## Films that contain cobalt and their calculated ionisation energy and electron affinity

Collected here are the ionisation energy and electron affinity of 6 films that contain cobalt. None of the values is taken from experiment, since each was obtained in an r2SCAN calculation with VASP 6.6.1. All calculations start from crystal structures that had been relaxed beforehand with PBE.

\begin{tabular}{lrrrr}
\hline
crystal & crystal structure & film & ionisation energy (eV) & electron affinity (eV) \\
\hline
VCoSi(110) & half-Heusler & 11.5 Å & 4.5 & 4.418 \\
CoSe2(001) & Pa-3 & 5.8 Å & 5.2 & 4.750 \\
CoMoSi(110) & half-Heusler & 7.8 Å & 4.8 & 4.725 \\
LiCoO2(11-20) & R-3m & 8.5 Å & 4.7 & 4.433 \\
CoSbS(100) & Pmn2\_1 & 3.6 Å & 5.0 & 4.635 \\
CoIrSiGe(100) & P2\_1 & 4.6 Å & 4.9 & 4.822 \\
\hline
\end{tabular}

The ionisation energy spans a range from 4.5 eV for VCoSi(110) up to 5.2 eV for CoSe2(001). As a rule, though not without exceptions, the crystals with a higher ionisation energy are also those with a larger electron affinity.

Not all crystals follow the trend, as CoSe2(001) and CoIrSiGe(100) show. The ionisation energy is higher for CoSe2(001) (5.2 eV versus 4.9 eV), but the electron affinity of CoSe2(001), 4.750 eV, is smaller than that of CoIrSiGe(100), 4.822 eV. Averaged over the 3 crystals that contain silicon, the ionisation energy comes to 4.7 eV, compared with 5.0 eV for the others.